**Lattice parameter b, Poisson's ratio and minimum optical phonon frequency computed for crystals of space group P-1**

The table lists the lattice parameter b, Poisson's ratio and minimum optical phonon frequency of 10 crystals of space group P-1. All values were calculated with MACE-MPA-0 in MACE.

| crystal | b (Å) | Poisson's ratio | min. optical phonon at Γ (cm⁻¹) |
|---|---|---|---|
| Fe2SbAsS2 | 5.88 | 0.2152 | 105 |
| Sc8GaInN10 | 6.41 | 0.2208 | 101 |
| TiSi2GeO8 | 5.19 | 0.2318 | 168 |
| HfSi2GeO8 | 5.25 | 0.2501 | 100 |
| ZrSi2GeO8 | 5.26 | 0.2521 | 79 |
| TiSiSn2O8 | 5.47 | 0.2652 | 67 |
| Li3ScMo2As2O14 | 5.56 | 0.2741 | 72 |
| Ca2MgAs2H4O10 | 5.98 | 0.2818 | 89 |
| Li3GaMo2As2O14 | 5.53 | 0.2823 | 69 |
| HfTiSn2O8 | 5.73 | 0.2936 | 78 |

Of the crystals listed, TiSi2GeO8 has the highest minimum optical phonon frequency, at 168 cm⁻¹. The lowest minimum optical phonon frequency belongs to TiSiSn2O8, at 67 cm⁻¹. The data show a tendency for the Poisson's ratio and the minimum optical phonon frequency to move in opposite directions. A crystal with a higher Poisson's ratio mostly has a lower minimum optical phonon frequency. HfTiSn2O8 runs against this tendency when compared with TiSiSn2O8. Its Poisson's ratio is higher, with 0.2936 as opposed to 0.2652. Its minimum optical phonon frequency, however, is higher, with 78 cm⁻¹ as opposed to 67 cm⁻¹. In the series TiSi2GeO8 168 cm⁻¹, ZrSi2GeO8 79 cm⁻¹, HfSi2GeO8 100 cm⁻¹, one element moves down a group while the rest stays fixed. The minimum optical phonon frequency does not change in one direction along it. Averaged over the 3 crystals that contain germanium, the minimum optical phonon frequency is 116 cm⁻¹. For the rest of the table the mean is 83 cm⁻¹.